In the following table, 12 films that contain tellurium are compared by their surface energy and band gap, each value calculated with r2SCAN in VASP.

| crystal | crystal structure | film | surface energy (J/m²) | band gap (eV) |
|---|---|---|---|---|
| BaTeO3(001) | P2_1/m | 6.8 Å | 0.2 | 4.097 |
| CdPbTeSe(11-20) | R3m | 8.5 Å | 0.2 | 1.330 |
| Zr5Te4(110) | I4/m | 7.6 Å | 0.5 | 0.000 |
| MgCdTe2(11-20) | P3m1 | 4.6 Å | 0.3 | 3.055 |
| Ag2HgSiTe4(100) | I-42m | 6.3 Å | 0.3 | 1.207 |
| Pb3TeSe2(010) | C2/c | 6.6 Å | 0.5 | 0.000 |
| Cu2SnTe3(100) | Imm2 | 8.6 Å | 0.4 | 0.000 |
| Ge2TeSe(010) | Cm | 12.1 Å | 0.3 | 0.851 |
| ReTeS(001) | F-43m | 10.0 Å | 0.6 | 0.000 |
| Cs2Te3(110) | Cmc2_1 | 6.9 Å | 0.1 | 1.381 |
| Ag4TeSe5(110) | I4/m | 6.2 Å | 0.5 | 0.000 |
| Zn2HgTe3(11-20) | P3m1 | 4.4 Å | 0.2 | 2.134 |

In most cases, a crystal with a higher surface energy has a smaller band gap. Against this trend, MgCdTe2(11-20) has a higher surface energy than CdPbTeSe(11-20) (0.3 J/m² and 0.2 J/m²), but a band gap that is larger, 3.055 eV as opposed to 1.330 eV.